This table contains calculated density of states near the Fermi level and defect formation energy for 12 antimony vacancies. Method: PBE. Code: VASP.

\begin{tabular}{lrrrr}
\hline
crystal & crystal structure & defect & DOS within 0.4 eV of the Fermi level (states/eV per atom) & defect formation energy (eV) \\
\hline
La4BiSb & I4mm & Sb vacancy, cell of 29 atoms & 1.32 & 4.156 \\
Hf6NiSb2 & P-62m & Sb vacancy, cell of 26 atoms & 0.83 & 3.933 \\
NiSb & NiAs type & Sb vacancy, cell of 47 atoms & 0.62 & 1.984 \\
BaCd2Sb2 & P-3m1 & Sb vacancy, cell of 29 atoms & 0.14 & 1.954 \\
InPt6Sb & P4/mmm & Sb vacancy, cell of 31 atoms & 0.60 & 1.661 \\
Pd2BiSb & P-6m2 & Sb vacancy, cell of 31 atoms & 0.51 & 1.640 \\
PtSb & NiAs type & Sb vacancy, cell of 31 atoms & 0.51 & 1.562 \\
Sb & R-3m & Sb vacancy, cell of 31 atoms & 0.33 & 1.410 \\
Cu4SbAs & P4mm & Sb vacancy, cell of 23 atoms & 0.34 & 1.410 \\
AuSb2 & Pa-3 & Sb vacancy, cell of 23 atoms & 0.47 & 1.030 \\
SbAs4 & C2/m & Sb vacancy, cell of 29 atoms & 0.25 & 0.899 \\
Ag3Sb & Pmm2 & Sb vacancy, cell of 31 atoms & 0.33 & 0.263 \\
\hline
\end{tabular}

The defect formation energy ranges from 0.263 eV for the Sb vacancy in Ag3Sb to 4.156 eV for the Sb vacancy in La4BiSb. A higher defect formation energy mostly goes with a higher density of states near the Fermi level in these crystals. A deviation: the Sb vacancy in BaCd2Sb2 has defect formation energy 1.954 eV and density of states near the Fermi level 0.14 states/eV per atom, while the Sb vacancy in AuSb2 has defect formation energy 1.030 eV and density of states near the Fermi level 0.47 states/eV per atom. Although the defect formation energy of the Sb vacancy in BaCd2Sb2 is higher, its density of states near the Fermi level is lower. Although the Sb vacancy in NiSb and the Sb vacancy in BaCd2Sb2 nearly agree in defect formation energy, at 1.984 eV and 1.954 eV, their values of density of states near the Fermi level are distinct: 0.62 states/eV per atom and 0.14 states/eV per atom.

All defects are taken as neutral, and their energies are for atoms exchanged with the pure elements.